This table holds calculated values, not measured ones: the Fermi velocity, net spin moment per atom and density of states near the Fermi level of 13 crystals of two elements, obtained with PBEsol in GPAW with local orbitals.

```
crystal           mean Fermi velocity (×10⁵ m/s)  net moment per atom (μB)  DOS within 0.2 eV of the Fermi level (states/eV per atom)
CoAs (wurtzite)                            2.151                     0.168                                                      0.908
CoCu2 (fluorite)                           1.548                     0.553                                                      1.782
CoPt (CsCl type)                           2.329                     1.120                                                      1.682
FeCo (Cmmm)                                3.639                     2.091                                                      0.991
CoRu (CsCl type)                           3.144                     0.787                                                      1.705
MnZn (CsCl type)                           3.098                     1.390                                                      0.504
Co3Rh (P-6m2)                              2.812                     1.328                                                      1.182
MnBi (NiAs type)                           5.274                     1.701                                                      0.505
CoAg2 (fluorite)                           1.654                     0.582                                                      1.761
CoPd (CsCl type)                           2.377                     1.115                                                      1.607
MnTe (NiAs type)                           3.470                     1.856                                                      0.986
Fe3Sn (Fm-3m)                              3.359                     1.517                                                      0.846
CoSi2 (P4/mmm)                             2.959                     0.025                                                      0.589
```

I find the largest net spin moment per atom for FeCo, 2.091 μB, and the smallest for CoSi2, 0.025 μB. A higher Fermi velocity usually goes with a larger net spin moment per atom here. Compare CoRu with Co3Rh. Although CoRu has the higher Fermi velocity, 3.144 ×10⁵ m/s against 2.812 ×10⁵ m/s, its net spin moment per atom of 0.787 μB is smaller than that of Co3Rh, 1.328 μB. A further exception is CoSi2. Its Fermi velocity is higher than that of CoPt (2.959 ×10⁵ m/s against 2.329 ×10⁵ m/s), yet its net spin moment per atom is smaller (0.025 μB against 1.120 μB). Averaged over the 9 crystals that contain cobalt, the net spin moment per atom is 0.863 μB, compared with 1.616 μB for the remaining crystals.